Below you will find 7 crystals that contain nitrogen, together with their Poisson's ratio and bulk modulus. These numbers were calculated using VASP and r2SCAN.

| crystal | Poisson's ratio | bulk modulus (GPa) |
|---|---|---|
| Th2BrN2Cl (P4mm) | 0.249 | 65.78 |
| Al4GaAs3N2 (I-4m2) | 0.267 | 108.22 |
| InAlN2 (P3m1) | 0.291 | 168.72 |
| AlGa2N3 (I-4m2) | 0.259 | 204.19 |
| AlBN2 (P3m1) | 0.263 | 261.13 |
| NbN (rock salt) | 0.340 | 321.25 |
| MoN2 (P6_3/mmc) | 0.244 | 350.49 |

Of the crystals in the table, NbN has the highest Poisson's ratio, at 0.340, and MoN2 has the lowest, at 0.244. For these crystals, the bulk modulus and the Poisson's ratio do not appear to be related in any clear way.